**Computed density of states near the Fermi level and maximum atomic spin moment of selected point defects in crystals that contain nickel**

Using r2SCAN as implemented in the unnamed plane-wave code, the density of states near the Fermi level and maximum atomic spin moment of 13 point defects in crystals that contain nickel were calculated. The results are shown below.

\begin{tabular}{lrrrr}
\hline
crystal & crystal structure & defect & DOS within 0.4 eV of the Fermi level (states/eV per atom) & max. spin moment of an atom (μB) \\
\hline
Mn2Fe3Ni7 & Fmmm & 14.3\% Ag & 0.644 & 3.68 \\
Mn3Co2Ni7 & P2/m & Ni vacancy (site 5 of 5), cell of 23 atoms & 0.707 & 3.62 \\
MnNiP & P-62m & Se-doped, cell of 27 atoms & 0.469 & 3.59 \\
Ni3W4 & Fmm2 & 25\% Mn & 0.719 & 3.49 \\
NiCu3 & Fm-3m & Fe-doped, cell of 32 atoms & 0.493 & 3.00 \\
Ni2Ge & P6\_3/mmc & Fe-doped, cell of 36 atoms & 0.554 & 2.15 \\
Sc5Co4Ni & P4/mmm & Fe-doped, cell of 40 atoms & 0.499 & 2.15 \\
Co5Ni4 & I4/mmm & Co vacancy (next to 6 Co and 6 Ni), cell of 26 atoms & 0.968 & 2.06 \\
Al2NiO4 & spinel & Sb-doped, cell of 28 atoms & 0.170 & 1.45 \\
La3Ni2O6 & I4/mmm & S-doped, cell of 33 atoms & 0.152 & 1.25 \\
Ti3Ni13 & P-6m2 & 16.7\% V & 0.796 & 0.91 \\
LaNi5 & P6/mmm & La vacancy, cell of 35 atoms & 0.933 & 0.74 \\
AlNi3 & Cu3Au type & Cu-doped, cell of 32 atoms & 0.615 & 0.40 \\
\hline
\end{tabular}

Mn2Fe3Ni7 with 14.3% Ag shows the largest maximum atomic spin moment in the table (3.68 μB), while the smallest belongs to Cu-doped AlNi3 (0.40 μB). The density of states near the Fermi level does not follow the maximum atomic spin moment in any clear way here. Among the 3 crystals that contain manganese, the maximum atomic spin moment averages 3.63 μB, while the others average 1.76 μB.